Recorded below are the surface energy, density of states near the Fermi level and net spin moment per atom of 9 films with (001) faces that contain nickel. Every value was calculated with PBEsol using SIESTA.

| crystal | crystal structure | film | surface energy (J/m²) | DOS within 0.2 eV of the Fermi level (states/eV per atom) | net moment per atom (μB) |
|---|---|---|---|---|---|
| SrNiO2(001) | Cmcm | 5.6 Å | 1.23 | 0.7 | 0.17 |
| Fe2CoNi(001) | Cmcm | 8.1 Å | 2.60 | 0.8 | 1.97 |
| Ni2Cu2Ru(001) | C2/m | 8.1 Å | 2.46 | 1.1 | 0.33 |
| Co4Ni(001) | Immm | 18.3 Å | 3.38 | 1.1 | 1.44 |
| AlNiRu(001) | Cmcm | 3.8 Å | 2.52 | 1.2 | 0.33 |
| CoNi(001) | Pmmn | 17.1 Å | 3.82 | 1.2 | 1.20 |
| Co2Ni2Cu(001) | Immm | 6.2 Å | 3.38 | 1.2 | 1.01 |
| Ni(001) | fcc | 8.7 Å | 3.07 | 1.7 | 0.68 |
| Ni4Pd(001) | C2/m | 15.9 Å | 3.22 | 1.7 | 0.62 |

Sorting the table by net spin moment per atom shows the surface energy increasing for the most part. The tendency fails for Fe2CoNi(001) relative to Co2Ni2Cu(001): the net spin moment per atom is larger for Fe2CoNi(001) (1.97 μB, as against 1.01 μB), whereas the surface energy is lower (2.60 J/m², as against 3.38 J/m²). Dividing the table by whether the crystals contain cobalt gives a mean surface energy of 3.29 J/m² for the 4 that do and 2.50 J/m² for those that do not. No crystal in the table exceeds CoNi(001) in surface energy (3.82 J/m²), and none falls below SrNiO2(001) (1.23 J/m²).